# Crystals of space group C2: calculated band gaps

This table collects calculated band gaps for 10 crystals of space group C2, obtained with LDA in SIESTA 5.4.2. The structures were not relaxed with the method used here but with PBE. Unlike the other columns, the mean atomic mass is not calculated but taken from the formula.

```json
[
  {"crystal": "Na6TaNbO16", "band gap (eV)": 2.4, "mean atomic mass (u)": 28},
  {"crystal": "Si2GeSnO8", "band gap (eV)": 3.3, "mean atomic mass (u)": 31},
  {"crystal": "HfSi2GeO8", "band gap (eV)": 4.3, "mean atomic mass (u)": 36},
  {"crystal": "CdSi2SnO7", "band gap (eV)": 2.4, "mean atomic mass (u)": 36},
  {"crystal": "Li2TaNbO6", "band gap (eV)": 3.7, "mean atomic mass (u)": 38},
  {"crystal": "PdPtF8", "band gap (eV)": 0.5, "mean atomic mass (u)": 45},
  {"crystal": "HfTiSi3Ge", "band gap (eV)": 0.0, "mean atomic mass (u)": 64},
  {"crystal": "Co4SiGe7", "band gap (eV)": 0.0, "mean atomic mass (u)": 64},
  {"crystal": "Zr2HfCN2", "band gap (eV)": 0.0, "mean atomic mass (u)": 67},
  {"crystal": "ZrSnSe2S2", "band gap (eV)": 0.9, "mean atomic mass (u)": 72}
]
```

Averaged over the 5 crystals that contain oxygen, the band gap is 3.2 eV. The remaining crystals average 0.3 eV. The mean atomic mass tends to fall as the band gap rises across the table. Compared with Na6TaNbO16, HfSi2GeO8 goes against the tendency. Its band gap is larger (4.3 eV against 2.4 eV), but its mean atomic mass is higher (36 u against 28 u). Another exception concerns ZrSnSe2S2 and HfTiSi3Ge. The band gap of ZrSnSe2S2 is larger (0.9 eV against 0.0 eV), but its mean atomic mass is higher (72 u against 64 u for HfTiSi3Ge).